### Table of ionisation energy and minimum direct gap for films that contain cadmium

The table lists the ionisation energy and minimum direct gap of 9 films that contain cadmium, as calculated with PBEsol+D3 in SIESTA. All structures had been relaxed with PBE before the values were calculated.

```
crystal,crystal structure,film,ionisation energy (eV),minimum direct gap (eV)
MgCd2SeS2(11-20),P3m1,4.2 Å,6.13,2.635
MgCd4Se5(11-20),R3m,8.7 Å,5.82,1.657
Zn2CdO3(11-20),P3m1,5.1 Å,5.74,1.358
Cd3Hg2SeS4(11-20),R3m,4.2 Å,5.70,1.941
Zn3CdO4(11-20),P3m1,5.0 Å,5.70,1.457
Mg2ZnCdO4(11-20),P3m1,6.7 Å,5.50,1.633
ZnCdO2(11-20),R3m,5.1 Å,5.43,1.230
SrCdGeTe4(100),P-42m,12.6 Å,5.41,0.646
Cd2SiO4(010),Pbam,4.9 Å,4.76,0.365
```

- The ionisation energy mostly increases along with the minimum direct gap.
- This does not hold for Mg2ZnCdO4(11-20) and Zn2CdO3(11-20). The minimum direct gap of Mg2ZnCdO4(11-20) is larger, 1.633 eV against 1.358 eV, while its ionisation energy is lower, 5.50 eV against 5.74 eV.
- For the 3 crystals that contain selenium, the minimum direct gap averages 2.078 eV. The remaining crystals average 1.115 eV.